# Computed maximum shift of a host atom and outward shift of the neighbours of point defects in crystals that contain boron

Here we list maximum shift of a host atom and outward shift of the neighbours for 14 point defects in crystals that contain boron. The calculations used PBEsol and were run in GPAW.

```
crystal   crystal structure                                                  defect  max. shift of a host atom (Å)  mean outward shift of neighbours (Å)
AlBP2                  P3m1               B vacancy (site 2 of 3), cell of 47 atoms                           1.74                                -0.319
B2CS                    R3m                             S vacancy, cell of 27 atoms                           0.16                                -0.119
NaPt3B               P6/mmm                             B vacancy, cell of 29 atoms                           0.11                                -0.047
WMoB4                 P-3m1                            Mo vacancy, cell of 47 atoms                           0.08                                -0.043
W2B                  I4/mcm                             B vacancy, cell of 23 atoms                           0.05                                -0.030
B2AsP                 P-4m2                             B vacancy, cell of 31 atoms                           0.12                                -0.020
YB6                   Pm-3m                             Y vacancy, cell of 27 atoms                           0.01                                -0.009
Ga3BAs4                P3m1                             B vacancy, cell of 31 atoms                           0.61                                 0.025
B3SbAsP                P3m1      B vacancy (next to 1 As and 3 P), cell of 23 atoms                           0.09                                 0.043
NaBS2                P2_1/c                            Na vacancy, cell of 31 atoms                           0.57                                 0.058
Fe2B                 I4/mcm                      Fe-on-B antisite, cell of 24 atoms                           0.08                                 0.067
BAs             zinc blende                            As vacancy, cell of 31 atoms                           0.11                                 0.105
B6SeC3S2                  –  S-on-B antisite (3-fold site), sheet, cell of 36 atoms                           0.11                                 0.105
Al3BAs4                 R3m                      As-on-B antisite, cell of 32 atoms                           0.36                                 0.288
```

Knowing the maximum shift of a host atom of a crystal here does not help predict its outward shift of the neighbours. The 3 crystals that contain phosphorus have a mean maximum shift of a host atom of 0.65 Å. The others have a mean of 0.20 Å.